### Tabulated formation energy and effective hole mass for crystals of three elements

For 12 crystals of three elements, the formation energy and effective hole mass were computed with VASP 6.6.1 using BEEF-vdW. The values are collected in the table below.

| crystal | structure | formation energy (eV/atom) | hole mass (mₑ) |
|---|---|---|---|
| La2Si2O7 | C2/m | -3.26 | 2.48 |
| HfSiS4 | I4_1/amd | -1.04 | 1.05 |
| AlIn4P5 | R3m | -0.28 | 0.17 |
| LuBiO4 | I4_1/a | -2.04 | 2.71 |
| LuGaO3 | cubic perovskite | -2.34 | 0.83 |
| Al5Sb2As3 | Imm2 | -0.33 | 0.32 |
| Zn2TeSe | I-42d | -0.59 | 0.21 |
| NaBeBi | P6_3/mmc | 0.05 | 0.15 |
| Y2Si2Se7 | C2/m | -0.89 | 0.54 |
| Y2Si2S7 | C2/m | -1.24 | 1.03 |
| Sr2PbO4 | I4/mmm | -2.06 | 1.55 |
| ScAuTe2 | R-3m | -0.72 | 0.27 |

The largest effective hole mass in the table, 2.71 mₑ, belongs to LuBiO4, whereas NaBeBi has the smallest, 0.15 mₑ. Broadly speaking, formation energy and effective hole mass move in opposite directions: the crystals whose formation energy is higher mostly show a smaller effective hole mass. Counter to this trend, the formation energy of HfSiS4 (-1.04 eV/atom) is higher than that of LuGaO3 (-2.34 eV/atom), and yet the effective hole mass of HfSiS4 (1.05 mₑ) is larger than that of LuGaO3 (0.83 mₑ). The crystals LuBiO4 and Sr2PbO4 have nearly the same formation energy (-2.04 eV/atom and -2.06 eV/atom), yet they differ clearly in effective hole mass, with 2.71 mₑ and 1.55 mₑ. Averaged over the 4 crystals that contain oxygen, the effective hole mass is 1.89 mₑ, whereas the others average 0.47 mₑ.